Listed below are the distance to the site's neighbours and change in volume per atom of 16 point defects in crystals that contain barium. All values were obtained from MACE-MPA-0 calculations in MACE 0.3.16.

\begin{tabular}{lrrrr}
\hline
crystal & crystal structure & defect & mean distance to neighbours (Å) & change in volume (\%) \\
\hline
BaSrCl2F2 & Imma & I-doped, cell of 24 atoms & 3.4400 & 4.71 \\
Ba2YCu3O8 & P4/mmm & 6.25\% S & 2.1800 & 4.32 \\
BaPbS2 & R-3m & Sb-doped, cell of 28 atoms & 3.2196 & 2.43 \\
BaLi2MgP2O8 & P-3 & Ge-doped, cell of 42 atoms & 1.7674 & 2.07 \\
BaHf2PbO6 & Pmm2 & 16.7\% N & 2.1779 & 1.59 \\
BaSrBrN & R3m & C-doped, cell of 28 atoms & 2.7990 & 1.44 \\
Ba2TiSnO6 & Fm-3m & In-doped, cell of 40 atoms & 2.1794 & 1.06 \\
BaPt5 & P6/mmm & 3.33\% Zn & 2.6826 & -0.19 \\
BaSnO3 & cubic perovskite & Sr-doped, cell of 40 atoms & 2.9167 & -0.64 \\
Ba2CuHgS4 & P4/mmm & P-doped, cell of 32 atoms & 2.3430 & -0.70 \\
BaI2 & P-62m & S-doped, cell of 27 atoms & 3.0801 & -0.85 \\
BaAu5 & P6/mmm & Ca-doped, cell of 36 atoms & 3.5503 & -1.26 \\
BaNaPdH3 & P6\_3/mmc & Li-doped, cell of 36 atoms & 2.2272 & -1.54 \\
BaPd2P2 & P4/mmm & 12.5\% La & 3.3822 & -2.98 \\
BaSi2 & CdI2 type & 11.1\% Sc & 3.0410 & -3.59 \\
BaH2 & Pnma & Sc-doped, cell of 24 atoms & 2.4043 & -6.11 \\
\hline
\end{tabular}

The largest change in volume per atom in the table is found for I-doped BaSrCl2F2, with 4.71 %. The smallest change in volume per atom is that of Sc-doped BaH2, with -6.11 %. The data give no indication of a systematic dependence of the distance to the site's neighbours on the change in volume per atom.